Crystals that contain arsenic compared by maximum atomic spin moments

For a first look at crystals that contain arsenic, the table shows the maximum atomic spin moments of 9 of them, as calculated with LDA in FLEUR MaX-R8.1. A different method, PBE, was used earlier to relax the crystal structures. One column is different from the rest: the mean atomic mass follows from the formula and is not a calculated result.

| crystal | max. spin moment of an atom (μB) | mean atomic mass (u) |
|---|---|---|
| EuCd2SbAs (P-3m1) | 6.77 | 114.69 |
| EuCd2As2 (P-3m1) | 6.76 | 105.32 |
| FeBiAsS (P4/nmm) | 1.71 | 92.95 |
| Fe2Cu2SbAs (P4mm) | 2.16 | 72.58 |
| Mn3Fe2RuAs3 (Amm2) | 3.11 | 66.93 |
| MnCuAs (P4/nmm) | 3.09 | 64.47 |
| VInAsN (P3m1) | 0.73 | 63.67 |
| MnFeAs (P-62m) | 2.91 | 61.90 |
| KFe2As2 (I4/mmm) | 0.71 | 60.13 |

Crystals with a higher mean atomic mass mostly have a larger maximum atomic spin moment as well. FeBiAsS and MnCuAs go against this. With 92.95 u, FeBiAsS has the higher mean atomic mass (for MnCuAs it is 64.47 u), but the maximum atomic spin moment of FeBiAsS, 1.71 μB, is smaller than that of MnCuAs, 3.09 μB.